### Comparison of crystals that contain silicon by densities of states near the Fermi level

We calculate densities of states near the Fermi level for 16 crystals that contain silicon with r2SCAN, using GPAW 26.7.0, and list them below. The geometries are those relaxed beforehand with PBEsol. The calculations do not produce the mean atomic mass. The formula determines it.

```
crystal     structure  mean atomic mass (u)  DOS within 0.2 eV of the Fermi level (states/eV per atom)
Si2C             Imma                  22.7                                                      0.269
NaSi        rock salt                  25.5                                                      0.701
Si5Ge2C3         P3m1                  32.2                                                      0.209
Si5Ge2C3           Cm                  32.2                                                      0.154
SiGeC            Imma                  37.6                                                      0.131
Ni3Si5As         P3m1                  43.5                                                      0.237
NbV2NiSi4        Pmm2                  45.7                                                      0.423
Cr6SiSnB          P-6                  52.2                                                      0.792
CoNiSiGe           Pm                  54.6                                                      0.330
Co2SiGe        Pmn2_1                  54.6                                                      0.264
Ni3PtSi4           R3                  60.4                                                      0.351
HfNi2Si2       I4/mmm                  70.4                                                      0.488
ZrHfSi2Ge2         C2                  78.5                                                      0.288
WSiGe            C2/m                  94.9                                                      0.112
PdPt3SiGe3         Pm                 117.2                                                      0.251
Ir2SiGe        Pmn2_1                 121.3                                                      0.445
```

The table shows no consistent connection between mean atomic mass and density of states near the Fermi level. The mean density of states near the Fermi level is 0.243 states/eV per atom for the 9 crystals that contain germanium and 0.466 states/eV per atom for all others. At the top in density of states near the Fermi level stands Cr6SiSnB with 0.792 states/eV per atom, at the bottom WSiGe with 0.112 states/eV per atom.